## Computed outward shift of the neighbours and maximum shift of a host atom for point defects in crystals that contain oxygen

For 15 point defects in crystals that contain oxygen, we calculate the outward shift of the neighbours and maximum shift of a host atom with PET-OMat-S, running the calculations in UPET, and collect the results in the table below.

| crystal | crystal structure | defect | mean outward shift of neighbours (Å) | max. shift of a host atom (Å) |
|---|---|---|---|---|
| PbHBrO | Pnma | Pb vacancy, cell of 31 atoms | 0.26 | 0.968 |
| RbKSn2O3 | R-3m | Sn vacancy, cell of 27 atoms | 0.37 | 0.618 |
| Al2SnPbO6 | R3 | Al vacancy (site 2 of 2), cell of 39 atoms | 0.24 | 0.406 |
| TiIrO4 | I-4m2 | Ti vacancy, cell of 29 atoms | 0.21 | 0.400 |
| BaBe3O4 | P-62c | Be vacancy (4-fold site), cell of 63 atoms | 0.31 | 0.387 |
| Na2Cu2TeO6 | C2/m | Cu vacancy, cell of 32 atoms | 0.24 | 0.381 |
| Li2AlGaO4 | C2/m | Al vacancy, cell of 31 atoms | 0.17 | 0.198 |
| ZrHf2TiO8 | P2 | Ti-on-Hf antisite (site 2 of 2), cell of 36 atoms | -0.07 | 0.141 |
| MgZn2O3 | P2/m | Zn vacancy (site 3 of 3), cell of 47 atoms | 0.14 | 0.140 |
| InGaZnO4 | R3m | O vacancy (next to 3 Ga), cell of 27 atoms | -0.10 | 0.098 |
| ScInO3 | R32 | Sc-on-In antisite, cell of 40 atoms | -0.05 | 0.073 |
| MnNi6O8 | Fm-3m | O vacancy (6-fold site), cell of 29 atoms | -0.05 | 0.069 |
| ZrHfO4 | P-42_1m | Hf-on-Zr antisite, cell of 24 atoms | -0.02 | 0.020 |
| Li2TaNbO6 | R-3 | Ta-on-Nb antisite, cell of 40 atoms | -0.01 | 0.018 |
| ZrHf3O8 | P-4m2 | Zr-on-Hf antisite (site 2 of 2), cell of 48 atoms | 0.02 | 0.016 |

The largest maximum shift of a host atom belongs to the Pb vacancy in PbHBrO (0.968 Å) and the smallest to the Zr-on-Hf antisite in ZrHf3O8 (0.016 Å). Where the maximum shift of a host atom is larger, the outward shift of the neighbours tends to be larger too.

Compare the Ti-on-Hf antisite in ZrHf2TiO8 with the Zr-on-Hf antisite in ZrHf3O8. The maximum shift of a host atom is larger for the Ti-on-Hf antisite in ZrHf2TiO8, 0.141 Å against 0.016 Å, and still the outward shift of the neighbours of the Ti-on-Hf antisite in ZrHf2TiO8 is smaller: -0.07 Å against 0.02 Å. The Ti-on-Hf antisite in ZrHf2TiO8 and the Zn vacancy in MgZn2O3 have nearly the same maximum shift of a host atom, 0.141 Å and 0.140 Å, but clearly different outward shifts of the neighbours, -0.07 Å and 0.14 Å. Among the crystals, 3 contain zirconium. Their mean maximum shift of a host atom is 0.059 Å, against 0.313 Å for all the others.